### Crystals that contain ytterbium: elastic constant C11 and Young's modulus

This table gives calculated values of the elastic constant C11 and Young's modulus for 6 crystals that contain ytterbium. The calculations used MACE-MPA-0 as implemented in MACE 0.3.16. The mean atomic mass in the table is not a result of the calculations but follows directly from the chemical formula.

```
crystal,structure,C11 (GPa),Young's modulus (GPa),mean atomic mass (u)
YbLuAl2O6,P-3m1,210.1,169.55,50
YbGdAl2O6,P-3m1,175.6,146.14,48
YbLaAl2O6,P-3m1,133.9,107.14,46
RbYb2TlSe2S2,R3m,40.3,19.81,107
YbLaTi2O6,P4/mmm,333.7,210.94,50
Yb3SnO,Pm-3m,130.8,129.58,131
```

Among these crystals, the elastic constant C11 is highest for YbLaTi2O6 and lowest for RbYb2TlSe2S2, at 333.7 GPa and 40.3 GPa respectively. The Young's modulus generally follows the elastic constant C11. A higher elastic constant C11 usually comes with a higher Young's modulus, though not in every case. The trend does not hold everywhere. Compared with Yb3SnO, YbLaAl2O6 has a higher elastic constant C11 (133.9 GPa against 130.8 GPa), but its Young's modulus is lower (107.14 GPa against 129.58 GPa).